This entry collects 14 crystals of space group I-4m2. For each one, the volume per atom and estimated Vickers hardness were calculated with PBEsol, and the runs were done in VASP 6.6.1.

```
crystal     volume per atom (Å³)  estimated Vickers hardness (GPa)
Ga2BAsP2                   17.71                                 9
Al2GaAs2P                  22.00                                 6
AlGa2SbP2                  22.79                                 6
AlGa2As3                   22.79                                 6
Ga2InAs3                   24.48                                 5
Al2GaSbAs2                 24.91                                 5
AlIn2As2P                  25.38                                 5
AlIn2SbP2                  26.21                                 4
In5As4P                    27.68                                 4
AlIn2SbAs2                 28.23                                 4
Al2InSb2As                 28.64                                 4
In5SbAs4                   29.48                                 4
AlIn2Sb2As                 30.64                                 4
Ga3In2Sb5                  30.94                                 4
```

There is a general tendency for a higher estimated Vickers hardness to go with a smaller volume per atom. Do not expect it to hold for every pair. If you separate out the 9 crystals that contain indium, their mean volume per atom comes to 27.96 Å³. The remaining crystals have a mean of 22.04 Å³.